### The band gaps of crystals that contain indium

What follows is a table of 14 crystals that contain indium together with their band gaps. The values are not measured but calculated, using LDA as implemented in FLEUR. Before these calculations were made, the structures had been relaxed with a different method, PBEsol. Of the quantities in the table, only the mean atomic mass is not a calculated result, being given by the formula of each crystal.

| crystal | structure | mean atomic mass (u) | band gap (eV) |
|---|---|---|---|
| AlIn2SbAs2 | Imm2 | 88.0 | 0.00 |
| In3Ni2 | P-3m1 | 92.4 | 0.00 |
| In2Cd3Pt3 | Pmm2 | 144.0 | 0.00 |
| In3Cu | Immm | 102.0 | 0.00 |
| In2SbP | R3m | 95.6 | 0.00 |
| GaInAs2 | P3m1 | 83.6 | 0.00 |
| Sc2InN3 | I4/mmm | 41.1 | 0.44 |
| GaIn3P4 | P-4m2 | 67.3 | 0.57 |
| Ga2InN3 | I-4m2 | 49.4 | 0.70 |
| Sc5In2N7 | C2/m | 39.5 | 0.79 |
| Sc3In2N5 | Immm | 43.5 | 1.03 |
| AlIn2P3 | P3m1 | 58.3 | 1.04 |
| YSc2In2N5 | R3m | 47.8 | 1.14 |
| GaInO3 | P6_3/mmc | 46.5 | 1.47 |

Among the 5 crystals that contain nitrogen, the band gap is 0.82 eV on average, while the remaining crystals give a mean of 0.34 eV. The mean atomic mass broadly moves against the band gap, so that crystals whose band gap is larger tend to have a mean atomic mass that is lower. Compare AlIn2P3 and Sc2InN3. Although the band gap of AlIn2P3 is larger (1.04 eV against 0.44 eV), its mean atomic mass (58.3 u) is higher than the 41.1 u of Sc2InN3. YSc2In2N5 and Sc5In2N7 form another such case. The band gap of YSc2In2N5 (1.14 eV) is larger than that of Sc5In2N7 (0.79 eV), and still the mean atomic mass of YSc2In2N5 is higher, at 47.8 u compared with 39.5 u.